### Volume per atom, elastic constant C12, elastic constant C44 and elastic constant C11 of crystals that contain hafnium

For 14 crystals that contain hafnium, the volume per atom, elastic constant C12, elastic constant C44 and elastic constant C11 were calculated with SevenNet-l3i5 using SevenNet 0.13.0, and the results are collected in the table below.

| crystal | structure | volume per atom (Å³) | C12 (GPa) | C44 (GPa) | C11 (GPa) |
|---|---|---|---|---|---|
| Hf2SiGe3N8 | R-3m | 11.159 | 182.80 | 55.74 | 340 |
| ZrHfGe2O8 | I-4 | 10.707 | 169.08 | 67.32 | 376 |
| Hf4H7O | P-43m | 9.529 | 162.33 | 1.83 | 201 |
| Zr2HfTi2N5 | R-3m | 11.178 | 156.54 | 147.37 | 391 |
| Hf2NiRu | Heusler | 16.748 | 155.22 | 32.03 | 218 |
| Sr2HfRuO6 | P4/mmm | 13.346 | 151.27 | 67.08 | 281 |
| Hf3Ta3C2N | P3 | 15.029 | 144.89 | 78.92 | 284 |
| HfCu | CsCl type | 16.935 | 121.53 | 48.31 | 161 |
| Ba2HfNbO6 | P4/mmm | 14.624 | 94.48 | 69.08 | 299 |
| Ba2HfMnO6 | P4/mmm | 13.788 | 92.70 | 90.59 | 290 |
| BaCaHf2O6 | P4/mmm | 14.325 | 83.61 | 65.66 | 326 |
| Sr2HfPbO6 | Fm-3m | 14.903 | 79.07 | 58.89 | 239 |
| Ba3HfSn2O9 | P4/mmm | 14.736 | 78.45 | 89.94 | 276 |
| MgHfInC | P-6m2 | 18.209 | 56.73 | 16.77 | 157 |

The largest volume per atom in the table belongs to MgHfInC (18.209 Å³). The smallest volume per atom belongs to Hf4H7O (9.529 Å³). Crystals with a higher elastic constant C12 tend, on the whole, to have a smaller volume per atom. Hf2NiRu and Ba2HfMnO6 illustrate an exception: the elastic constant C12 of Hf2NiRu (155.22 GPa) is higher than that of Ba2HfMnO6 (92.70 GPa), but the volume per atom of Hf2NiRu (16.748 Å³) is larger than that of Ba2HfMnO6 (13.788 Å³).